**Crystals of space group I-4m2 that contain selenium and their mean nearest-neighbour distance, bulk modulus and lattice parameter c**

This table holds the mean nearest-neighbour distance, bulk modulus and lattice parameter c of 15 crystals of space group I-4m2 that contain selenium. The numbers come from PBEsol calculations run in GPAW.

| crystal | mean nearest-neighbour distance (Å) | bulk modulus (GPa) | c (Å) |
|---|---|---|---|
| Mg3Te2Se | 2.689 | 39.8 | 18.67 |
| ScSnSe2I | 2.735 | 41.3 | 16.68 |
| Mg3TeSe2 | 2.616 | 43.6 | 18.17 |
| ScGeSe2I | 2.666 | 44.0 | 16.52 |
| Cd2HgTe2Se | 2.729 | 45.3 | 18.95 |
| Zn2HgTe2Se | 2.587 | 51.5 | 18.23 |
| Mg2HgSe2S | 2.532 | 51.6 | 17.36 |
| Zn3Te2Se | 2.543 | 55.0 | 17.63 |
| Cd2HgSe2S | 2.586 | 55.4 | 17.99 |
| MgHg2SeS2 | 2.523 | 55.8 | 17.42 |
| ZnHg2Se3 | 2.558 | 55.8 | 18.10 |
| BeCd2Se3 | 2.452 | 59.9 | 17.85 |
| Zn3TeSe2 | 2.482 | 59.9 | 17.25 |
| MgZn2SeS2 | 2.374 | 66.9 | 16.66 |
| Zn2CdSeS2 | 2.385 | 68.5 | 16.92 |

Of all crystals in the table, Zn2CdSeS2 has the highest bulk modulus (68.5 GPa). Mg3Te2Se has the lowest bulk modulus (39.8 GPa). Compare the bulk modulus and mean nearest-neighbour distance columns. Mostly, where the bulk modulus is higher, the mean nearest-neighbour distance is smaller. Take Cd2HgTe2Se and Mg3TeSe2. The bulk modulus of Cd2HgTe2Se is higher (45.3 GPa vs. 43.6 GPa), but its mean nearest-neighbour distance is larger (2.729 Å vs. 2.616 Å). This goes against the trend. Group the crystals by whether they contain zinc. The 6 that do have a mean bulk modulus of 59.6 GPa. Those that do not have a mean of 48.5 GPa.